**Calculated Poisson's ratio and volume per atom of crystals that contain potassium**

The values in this table are calculated Poisson's ratio and volume per atom for 16 crystals that contain potassium, obtained with PET-OMat-S as implemented in UPET 0.3.1.

```
crystal            Poisson's ratio  volume per atom (Å³)
KBaV2O6 (Fm-3m)             0.2261                  12.1
K2MgCrF6 (I4/mmm)           0.2654                  14.4
KMnO2 (I-42d)               0.3046                  15.9
Rb2KAlF6 (Fm-3m)            0.2877                  17.1
KLiHfN2 (P-4m2)             0.3189                  17.5
RbKCd2F6 (Fm-3m)            0.3243                  18.1
KTaSO2 (P4mm)               0.2529                  18.9
KMnAs (P4/nmm)             -0.0446                  24.0
K2NaAlP2 (Ibam)             0.2220                  25.8
KNa2Cl3 (Immm)              0.2633                  26.4
K4NiPdAs4 (C2/m)            0.2547                  28.3
KPbP (Imma)                 0.3035                  28.9
KFeTe2 (C2/c)               0.3306                  33.1
KMgAs (P6_3mc)              0.2599                  33.6
K2ReI6 (Fm-3m)              0.3595                  42.4
K5Sr2Bi3 (I4/mmm)           0.2505                  45.4
```

No clear connection between the volume per atom and the Poisson's ratio appears in these data. At 0.3595, the Poisson's ratio of K2ReI6 is the highest in the table. The lowest is that of KMnAs, at -0.0446. Averaged over the 3 crystals that contain arsenic, the Poisson's ratio is 0.1567. For the rest it is 0.2853.